### Poisson's ratio and formation energy of crystals that contain tantalum

Using MACE with MACE-MPA-0, we obtained the Poisson's ratio and formation energy of 13 crystals that contain tantalum, listed below.

| crystal | Poisson's ratio | formation energy (eV/atom) |
|---|---|---|
| RbLiTa2O6 (R3m) | 0.4127 | -2.742 |
| Ta2WN3 (P-62m) | 0.3989 | -0.794 |
| TaCrC2 (P-6m2) | 0.3834 | -0.042 |
| Ta2AgAu (Pmmm) | 0.3610 | 0.156 |
| Lu2TaNbO8 (P2) | 0.2947 | -3.382 |
| Mg7Ta (Fm-3m) | 0.2936 | 0.204 |
| Y2TaAsO8 (Cm) | 0.2922 | -2.834 |
| Lu2TaAsO8 (Cm) | 0.2843 | -2.853 |
| Na2TaNbO6 (R3) | 0.2781 | -2.699 |
| Ta4Si3C (Pm-3m) | 0.2737 | 0.018 |
| Ba2ScTaO6 (Amm2) | 0.2427 | -3.276 |
| Zr6HfTaSi8 (Pm) | 0.2262 | -0.869 |
| Hf3TaC4 (Pm-3m) | 0.2092 | -0.955 |

In this set, the Poisson's ratio spans 0.2092 (Hf3TaC4) to 0.4127 (RbLiTa2O6). The formation energy does not follow the Poisson's ratio in any obvious way here. Mg7Ta and Y2TaAsO8 have nearly the same Poisson's ratio (0.2936 and 0.2922) but clearly different formation energies (0.204 eV/atom and -2.834 eV/atom).